Crystals that contain caesium: shear modulus, mean nearest-neighbour distance and Debye temperature

For 9 crystals that contain caesium, the shear modulus, mean nearest-neighbour distance and Debye temperature given here were computed with PBE, using VASP.

```
crystal      structure  shear modulus (GPa)  mean nearest-neighbour distance (Å)  elastic Debye temperature (K)
CsRbNa2H4O4         Cm                  4.5                                1.506                         169.83
CsLiMoO4         F-43m                 12.0                                2.049                         230.19
Cs2TiF6          P-3m1                  8.0                                2.188                         174.14
CsKGaAgF6        F-43m                  9.6                                2.233                         190.88
CsRbHfF6          P3m1                  8.7                                2.250                         166.58
Cs2TaCl6         Fm-3m                  4.3                                2.721                         112.61
CsK3Se6             Cm                  7.0                                2.819                         144.27
Cs2SnBr6         Fm-3m                  4.0                                2.951                          97.49
Cs3KAg2Sb2          Pm                  5.5                                3.290                         106.52
```

The mean nearest-neighbour distance ranges from 1.506 Å for CsRbNa2H4O4 to 3.290 Å for Cs3KAg2Sb2. As a rule, though with exceptions, a crystal whose mean nearest-neighbour distance is larger has a lower Debye temperature. Not every pair follows it, however. For CsKGaAgF6 the mean nearest-neighbour distance is 2.233 Å and for CsRbNa2H4O4 it is 1.506 Å, so CsKGaAgF6 has the larger mean nearest-neighbour distance, but its Debye temperature of 190.88 K is higher than the 169.83 K found for CsRbNa2H4O4. It should be kept in mind that calculations like these cannot tell whether all of the crystals are realisable, and some have never been made.